Here I report calculated substitution energy and gap between filled and empty levels for 6 point defects in crystals that contain bismuth. All values come from PBEsol calculations carried out in CP2K.

| crystal | crystal structure | defect | substitution energy (eV) | gap between filled and empty levels (eV) |
|---|---|---|---|---|
| Al2Ga2BiAs3 | Pm | P-doped, cell of 32 atoms | −0.1 | 0.00 |
| Bi2SeO2 | I4/mmm | Au-doped, cell of 25 atoms | 3.2 | 0.55 |
| Ga2BiSe4 | P4/nnc | Al-doped, cell of 28 atoms | −0.7 | 1.77 |
| In3BiO6 | R3 | Ge-doped, cell of 30 atoms | 1.0 | 0.00 |
| SrBi2O6 | P-31m | Se-doped, cell of 27 atoms | 2.0 | 0.09 |
| BiSb3Te6 | – | P-doped, sheet, cell of 30 atoms | 0.9 | 0.00 |

No consistent trend links the gap between filled and empty levels to the substitution energy among these crystals.